# Computed change in volume per atom and distance to the site's neighbours of selected point defects in crystals that contain gold

For 12 point defects in crystals that contain gold, the change in volume per atom and distance to the site's neighbours given below were obtained from r2SCAN calculations performed in the unnamed code.

```
crystal     crystal structure                      defect  change in volume (%)  mean distance to neighbours (Å)
TiAu                   P4/nmm                      25% Ag                 -0.10                           2.9917
AuO                    P2_1/c   N-doped, cell of 32 atoms                  0.42                           1.9661
Cs2CuAuO2                C2/m  Zn-doped, cell of 36 atoms                  1.01                           1.8319
Cd8Au5                  I-43m  Zn-doped, cell of 26 atoms                 -0.26                           3.0494
AuPt7                   Fm-3m                    14.3% Pd                 -0.39                           2.7971
Ca3Au3Sb2P                P-6                     8.33% S                  0.40                           3.0477
RbAu                CsCl type  Cd-doped, cell of 32 atoms                  0.99                           3.7118
K2AuBr4                P4/mmm  Rb-doped, cell of 28 atoms                  1.32                           3.4855
ThAl2Au2               P4/nmm                      10% La                  0.33                           3.3952
In2CuAu3                 P4mm  Hg-doped, cell of 24 atoms                  1.88                           2.9470
Nb3Au2                 I4/mmm  Ti-doped, cell of 25 atoms                 -0.28                           3.0302
Au                        fcc  Rh-doped, cell of 27 atoms                 -0.75                           2.8815
```

With 1.88 %, Hg-doped In2CuAu3 shows the largest change in volume per atom of the crystals listed, whereas Rh-doped Au shows the smallest change in volume per atom, -0.75 %. No clear relation between distance to the site's neighbours and change in volume per atom is apparent in this table. For TiAu with 25% Ag and Hg-doped In2CuAu3, the distance to the site's neighbours is almost the same (2.9917 Å versus 2.9470 Å), whereas the change in volume per atom differs distinctly (-0.10 % versus 1.88 %).